For 15 crystals that contain scandium we ran PBEsol calculations in Quantum ESPRESSO. The table shows the resulting longitudinal speed of sound, mean nearest-neighbour distance and Debye temperature.

\begin{tabular}{lrrrr}
\hline
crystal & structure & longitudinal speed of sound (km/s) & mean nearest-neighbour distance (Å) & elastic Debye temperature (K) \\
\hline
ScAlIr2 & P4/mmm & 5.147 & 2.6736 & 374 \\
Sc2Fe & I4/mcm & 5.209 & 2.6683 & 284 \\
Sc4Ni3PdSb4 & P-43m & 5.401 & 2.6303 & 382 \\
ScTi & Pmma & 5.778 & 2.8882 & 386 \\
Y3ScS4 & Pm-3m & 6.049 & 2.6971 & 401 \\
YScS2 & P4/mmm & 6.326 & 2.6603 & 430 \\
LiScS2 & R-3m & 6.360 & 2.5709 & 483 \\
ScZnAlSnN4 & Pm & 6.865 & 1.9822 & 497 \\
Ba2ScNbO6 & Fm-3m & 6.904 & 2.1868 & 553 \\
ScInN2 & P4/nmm & 7.373 & 2.2268 & 625 \\
ScZrCo4Si4 & Cmmm & 7.376 & 2.3488 & 592 \\
ScNbO4 & Cmmm & 8.239 & 1.9915 & 646 \\
Sc2AlInN4 & P2/m & 8.392 & 2.1762 & 729 \\
ScAl2GaN4 & Pm & 8.446 & 1.9190 & 659 \\
ScB3N4 & P-43m & 10.081 & 1.6875 & 753 \\
\hline
\end{tabular}

If you compare pairs of crystals, the one with the higher Debye temperature mostly also has the higher longitudinal speed of sound. Compare ScAlIr2 with Sc2Fe: ScAlIr2 has a higher Debye temperature (374 K versus 284 K), and still its longitudinal speed of sound of 5.147 km/s is lower than the 5.209 km/s of Sc2Fe. The longitudinal speed of sound ranges from 5.147 km/s for ScAlIr2 up to 10.081 km/s for ScB3N4. A calculated crystal is not always one that can be made. Some of the crystals here exist only on paper, and calculations like these cannot settle the question.